The table lists the substitution energy, maximum gap near the Fermi level and change in volume per atom of 9 zirconium-doped crystals, calculated with r2SCAN in the unnamed code.

| crystal | crystal structure | defect | substitution energy (eV) | max. gap near the Fermi level (eV) | change in volume (%) |
|---|---|---|---|---|---|
| YScTa2O8 | P2 | Zr-doped, cell of 48 atoms | 1.9 | 4.6 | -0.417 |
| ScPtSb | half-Heusler | Zr-doped, cell of 48 atoms | 1.3 | 0.8 | 0.202 |
| HfGeO4 | I4_1/a | Zr-doped, cell of 24 atoms | 0.2 | 4.8 | 0.368 |
| BaTiS4 | C2/c | Zr-doped, cell of 48 atoms | -0.6 | 1.6 | 0.911 |
| GaIn3O6 | R3 | Zr-doped, cell of 40 atoms | -4.0 | 2.1 | 1.088 |
| Mg2TaN3 | C2/m | Zr-doped, cell of 36 atoms | 0.8 | 1.7 | 1.288 |
| TaNO | P2_1/c | Zr-doped, cell of 24 atoms | 0.6 | 2.3 | 1.540 |
| TiZnO3 | R3c | Zr-doped, cell of 40 atoms | -0.7 | 3.3 | 1.826 |
| ZnTe | zinc blende | Zr-doped, cell of 32 atoms | 1.1 | 1.3 | 2.024 |

The maximum gap near the Fermi level ranges from 0.8 eV for Zr-doped ScPtSb to 4.8 eV for Zr-doped HfGeO4. No clear tendency links the substitution energy of these crystals to their maximum gap near the Fermi level. A mean maximum gap near the Fermi level of 3.4 eV holds for the 5 crystals that contain oxygen, and a mean of 1.4 eV for all others.